## Table of density of states near the Fermi level, change in volume per atom and distance to the site's neighbours for point defects in crystals that contain gold

The density of states near the Fermi level, change in volume per atom and distance to the site's neighbours of 10 point defects in crystals that contain gold were calculated with PBEsol, using the unnamed code, and are given in the table.

```
crystal   crystal structure                                                             defect  DOS within 0.4 eV of the Fermi level (states/eV per atom)  change in volume (%)  mean distance to neighbours (Å)
BeAu                  P2_13                                         In-doped, cell of 32 atoms                                                       0.13                 1.229                           2.6982
Cu3Au            Cu3Au type                                         Pt-doped, cell of 32 atoms                                                       0.28                -0.579                           2.6021
Zn6Ni5Au               Pmmm                                         Pd-doped, cell of 24 atoms                                                       0.34                 1.709                           2.6098
AuSn              NiAs type                                         Ru-doped, cell of 32 atoms                                                       0.37                -1.582                           2.7293
Au2PdSn3              P-3m1                                                             25% Zn                                                       0.38                 0.945                           2.7591
In2NiAu                C2/m                                                           16.7% Pt                                                       0.40                 1.506                           2.7703
In2AuSn2               C222                                                           8.33% As                                                       0.41                -0.839                           2.7786
SrGa2Au2               Cmme                                         Ge-doped, cell of 30 atoms                                                       0.42                -0.019                           2.6027
TiAu                 P4/nmm                                         Pt-doped, cell of 32 atoms                                                       0.61                -0.311                           2.9511
Co2AuSn                Pmmm  Ga-doped, +1% biaxial strain in the (100) plane, cell of 32 atoms                                                       1.01                 0.955                           2.7473
```

Between change in volume per atom and density of states near the Fermi level the table shows no evident link. Au2PdSn3 with 25% Zn and Ga-doped Co2AuSn have nearly equal change in volume per atom (0.945 %, 0.955 %) but clearly different density of states near the Fermi level (0.38 states/eV per atom, 1.01 states/eV per atom).